Results for crystals of space group Pmn2_1 that contain carbon: lattice parameter c and density

This section reports calculated lattice parameter c and density for 8 crystals of space group Pmn2_1 that contain carbon. All values were obtained with MACE-MPA-0 as implemented in MACE.

| crystal | c (Å) | density (g/cm³) |
|---|---|---|
| Os2B3C | 4.5152 | 13.178 |
| VWC | 4.6700 | 11.611 |
| WSiC2 | 4.4594 | 8.526 |
| MnCoTeC | 5.4390 | 7.591 |
| Co2SeC | 5.2290 | 7.305 |
| ZrSiSnC | 4.6176 | 6.179 |
| Si2SnC | 5.3123 | 4.243 |
| SiCN2 | 6.4317 | 2.978 |

The lattice parameter c ranges from 4.4594 Å for WSiC2 to 6.4317 Å for SiCN2. Across the table, the lattice parameter c tends to decrease as the density increases, though not in every case. The tendency does not hold for MnCoTeC and ZrSiSnC: with 7.591 g/cm³ the density of MnCoTeC is higher than the 6.179 g/cm³ of ZrSiSnC, while the lattice parameter c of MnCoTeC, 5.4390 Å, is larger than that of ZrSiSnC, 4.6176 Å.